In this section we turn to 7 crystals that contain indium, whose Poisson's ratio, density and transverse speed of sound were calculated with PBE using VASP and are set out in the table below.

| crystal | Poisson's ratio | density (g/cm³) | transverse speed of sound (km/s) |
|---|---|---|---|
| Ba2TaInO6 (P4/mmm) | 0.2560 | 7.42 | 3.3 |
| ScInGe2O7 (C2) | 0.3340 | 4.78 | 3.2 |
| Ga2In2SbP3 (Cmm2) | 0.2603 | 4.70 | 2.6 |
| In2AsP (R3m) | 0.2780 | 4.97 | 2.4 |
| Mg3In (Cu3Au type) | 0.2956 | 3.42 | 2.3 |
| InSe (Pnnm) | 0.1877 | 5.59 | 1.6 |
| InPt2 (cubic Laves) | 0.4070 | 15.08 | 1.4 |

The densities range from 3.42 g/cm³ for Mg3In up to 15.08 g/cm³ for InPt2. In this table the density does not follow the transverse speed of sound in any evident manner.